Transverse speed of sound, minimum optical phonon frequency and Young's modulus for crystals that contain oxygen

For each of 15 crystals that contain oxygen, the transverse speed of sound, minimum optical phonon frequency and Young's modulus were calculated using MACE-MPA-0 as implemented in MACE 0.3.16, and the results are collected in the following table.

```
crystal,structure,transverse speed of sound (km/s),min. optical phonon at Γ (cm⁻¹),Young's modulus (GPa)
LaAlO3,cubic perovskite,4.4,125,309.07
W2TeO9,P-3m1,4.3,73,282.68
Al4GeO8,C2/m,5.0,157,241.01
Ti3TaO8,P2/m,3.8,60,212.67
LuYAl2O6,Pm,3.6,78,202.19
Sr2HfPbO6,P4/m,3.2,-45,190.36
SiCO4,F-43m,5.7,-202,187.91
ScAl2BiO6,P-3m1,3.5,84,184.75
La2AlFeO6,C2/m,3.3,59,181.04
Zr3HfO8,P2,3.3,110,174.26
GeTeO4,Cmmm,3.2,-163,160.58
Li2TiWO6,R3,3.4,142,153.86
HfTi2WO8,Cm,2.7,73,115.51
Zn3CuO4,Amm2,2.3,73,82.38
In4TeSeO4,C2/m,2.0,-46,69.04
```

Across the table, the Young's modulus is highest for LaAlO3 (309.07 GPa) and lowest for In4TeSeO4 (69.04 GPa). As a rule, though not in every case, the Young's modulus is higher for crystals whose transverse speed of sound is higher. The trend does not hold for Li2TiWO6 and Sr2HfPbO6. The transverse speed of sound is higher for Li2TiWO6 (3.4 km/s) than for Sr2HfPbO6 (3.2 km/s), but the Young's modulus of Li2TiWO6, 153.86 GPa, is lower than the 190.36 GPa of Sr2HfPbO6. A mean Young's modulus of 223.61 GPa is found for the 5 crystals that contain aluminium, and a mean of 162.93 GPa for all others.

In the phonon frequencies tabulated below, a negative entry stands for an imaginary frequency. Such a mode means that the structure is unstable in this form.